# Calculated distance to the site's neighbours and gap between filled and empty levels of molybdenum-doped crystals

For 11 molybdenum-doped crystals, the table reports the distance to the site's neighbours and gap between filled and empty levels as calculated with r2SCAN in the unnamed plane-wave code.

| crystal | crystal structure | defect | mean distance to neighbours (Å) | gap between filled and empty levels (eV) |
|---|---|---|---|---|
| HfW2O8 | P-3m1 | Mo-doped, cell of 33 atoms | 1.77 | 4.09 |
| V2O5 | C2/c | Mo-doped, cell of 42 atoms | 1.78 | 0.07 |
| Y3TaO7 | Cmcm | Mo-doped, cell of 44 atoms | 1.97 | 0.74 |
| MgTaNbO6 | P-42_1m | Mo-doped, cell of 36 atoms | 1.98 | 0.56 |
| Cu2O | Pn-3m | Mo-doped, cell of 48 atoms | 2.09 | 0.27 |
| Bi2SeO2 | I4/mmm | Mo-doped, cell of 25 atoms | 2.13 | 0.20 |
| GaCuSe2 | I-42d | Mo-doped, cell of 32 atoms | 2.43 | 0.00 |
| Cu2ZnSnSe4 | I-42m | Mo-doped, cell of 40 atoms | 2.45 | 0.21 |
| InCuSe2 | I-42d | Mo-doped, cell of 32 atoms | 2.46 | 0.00 |
| Ge | diamond | Mo-doped, cell of 54 atoms | 2.49 | 0.35 |
| ZnTe | zinc blende | Mo-doped, cell of 32 atoms | 2.65 | 0.83 |

The distance to the site's neighbours and the gap between filled and empty levels show no clear relation in this table. The distance to the site's neighbours ranges from 1.77 Å for Mo-doped HfW2O8 to 2.65 Å for Mo-doped ZnTe. Compare Mo-doped HfW2O8 and Mo-doped V2O5. Their distances to the site's neighbours almost agree, 1.77 Å against 1.78 Å, but their gaps between filled and empty levels differ clearly, 4.09 eV against 0.07 eV. Averaged over the 6 crystals that contain oxygen, the distance to the site's neighbours is 1.95 Å. The remaining crystals average 2.50 Å.